We used GPAW with r2SCAN to calculate the band gap and volume per atom of 14 crystals that contain oxygen. The table shows the values. The mean atomic mass is not a calculated result. It follows from the formula. Calculations of this kind do not establish that all these crystals can be made. Some of them exist only on paper.

```
crystal    structure  band gap (eV)  volume per atom (Å³)  mean atomic mass (u)
Mg3NiO4        Pm-3m           2.80                  9.22                 24.45
TiO2        fluorite           1.53                  9.23                 26.62
GeO2        I4_1/amd           3.14                 10.38                 34.88
Mg4SiSnO8      F-43m           4.05                 10.40                 26.57
Mg5HgO6       P4/mmm           0.00                 10.60                 34.84
TiTa2NbO8       Immm           0.00                 11.48                 52.56
YScO3           P3m1           4.13                 12.29                 36.37
SrRuO3      P6_3/mmc           0.00                 12.32                 47.34
LaTaO4         P-4m2           2.44                 12.56                 63.98
ZrSnPb2O6       Imm2           3.23                 14.20                 72.03
AlPO4         C222_1           6.36                 14.54                 20.33
TlO4F          F-43m           0.00                 16.05                 47.90
ZrHfTeO3        Pmm2           0.92                 18.30                 74.22
LaAgO2          R-3m           3.31                 19.48                 69.69
```

Crystals with a higher mean atomic mass mostly have a larger volume per atom as well. The tendency does not hold for GeO2 and AlPO4. Although the mean atomic mass of GeO2 is higher (34.88 u against 20.33 u), its volume per atom is smaller (10.38 Å³ against 14.54 Å³). The mean volume per atom is 10.07 Å³ over the 3 crystals that contain magnesium and 13.71 Å³ over the remaining ones. The largest volume per atom in the table is that of LaAgO2, 19.48 Å³. The smallest is that of Mg3NiO4, 9.22 Å³.